## Mean nearest-neighbour distance and density across crystals that contain tin

Below are calculated mean nearest-neighbour distance and density for 11 crystals that contain tin. Method: PET-OMat-S+D3(BJ), program: UPET 0.3.1. Mean atomic mass comes from the formula alone, not from the calculations.

| crystal | structure | mean nearest-neighbour distance (Å) | mean atomic mass (u) | density (g/cm³) |
|---|---|---|---|---|
| SnCl4 | P2/c | 2.414 | 52 | 3.166 |
| SnSe2 | rutile | 2.681 | 92 | 5.532 |
| MgCdSn2Sb4 | I-4 | 2.807 | 108 | 5.178 |
| HfSnS4 | P-3m1 | 2.558 | 71 | 5.334 |
| ZrSn4S10 | P-3m1 | 2.577 | 59 | 4.373 |
| Zr2HfSnS8 | Cm | 2.544 | 61 | 4.616 |
| ZnSnN2 | P-4m2 | 2.058 | 53 | 6.484 |
| SnF4 | C2/c | 2.106 | 39 | 5.288 |
| Ge5SnN8 | Pm | 1.857 | 42 | 5.371 |
| HfSnS4 | P2/m | 2.548 | 71 | 5.304 |
| Hf3GeSn2N8 | Pm | 1.996 | 68 | 7.370 |

The largest mean nearest-neighbour distance belongs to MgCdSn2Sb4 (2.807 Å), the smallest to Ge5SnN8 (1.857 Å). There is a rough trend. A larger mean nearest-neighbour distance usually comes with a higher mean atomic mass. This does not hold for SnCl4 and Hf3GeSn2N8, though: the mean nearest-neighbour distance of SnCl4 is larger (2.414 Å compared with 1.996 Å), yet its mean atomic mass is lower than that of Hf3GeSn2N8 (52 u compared with 68 u).